## Calculated work function, density of states near the Fermi level and surface energy of films with (110) faces that contain nickel

This table gives calculated values of work function, density of states near the Fermi level and surface energy for 17 films with (110) faces that contain nickel. The calculations were done with PBE in VASP.

| crystal | crystal structure | film | work function (eV) | DOS within 0.2 eV of the Fermi level (states/eV per atom) | surface energy (J/m²) |
|---|---|---|---|---|---|
| NiRu3(110) | Cmc2_1 | 9.0 Å | 4.77 | 1.48 | 2.992 |
| NiRu(110) | P4/mmm | 12.8 Å | 4.87 | 1.58 | 2.506 |
| NiPtRu2(110) | P4mm | 9.5 Å | 5.03 | 1.30 | 2.467 |
| BeFeNi2(110) | P4/mmm | 7.2 Å | 4.76 | 0.76 | 2.378 |
| Fe2CoNiB2(110) | Fmm2 | 3.6 Å | 4.41 | 0.86 | 2.333 |
| Fe2Ni3(110) | I4/mmm | 5.3 Å | 4.68 | 1.17 | 2.308 |
| Ni(110) | fcc | 6.2 Å | 4.53 | 1.80 | 2.255 |
| CoNi2Cu(110) | P4mm | 5.3 Å | 4.76 | 1.46 | 2.116 |
| MnFeCoNi(110) | P4mm | 4.1 Å | 4.58 | 0.68 | 1.939 |
| Mn2ZnNi(110) | P4/mmm | 4.1 Å | 4.36 | 0.69 | 1.487 |
| Zn2GaNi3(110) | P4/mmm | 3.9 Å | 4.47 | 0.66 | 1.377 |
| Mn2NiAu(110) | P4/mmm | 6.3 Å | 4.45 | 0.65 | 1.315 |
| Al5Ni2Cu3(110) | P4/mmm | 8.3 Å | 4.60 | 0.37 | 1.169 |
| LaNiSi(110) | I4_1md | 7.4 Å | 3.41 | 0.70 | 1.119 |
| NiAg2Pd(110) | Pmmm | 9.1 Å | 4.74 | 1.00 | 0.980 |
| Ni2AuSn(110) | Heusler | 8.8 Å | 4.73 | 0.65 | 0.973 |
| LiInCdNi(110) | F-43m | 9.0 Å | 4.09 | 0.44 | 0.817 |

The density of states near the Fermi level and the surface energy tend to rise together in this table, although not without exception. Compare NiAg2Pd(110) with MnFeCoNi(110). Although NiAg2Pd(110) has the higher density of states near the Fermi level of the two (1.00 states/eV per atom and 0.68 states/eV per atom), its surface energy of 0.980 J/m² is lower than the 1.939 J/m² of MnFeCoNi(110). Comparing Ni(110) with NiPtRu2(110) gives another counter-example. Of the two, Ni(110) has the higher density of states near the Fermi level, 1.80 states/eV per atom rather than 1.30 states/eV per atom, and yet the surface energy of Ni(110), 2.255 J/m², is lower than the 2.467 J/m² found for NiPtRu2(110). Of the crystals in the table, NiRu3(110) has the highest surface energy, at 2.992 J/m², and LiInCdNi(110) has the lowest, at 0.817 J/m².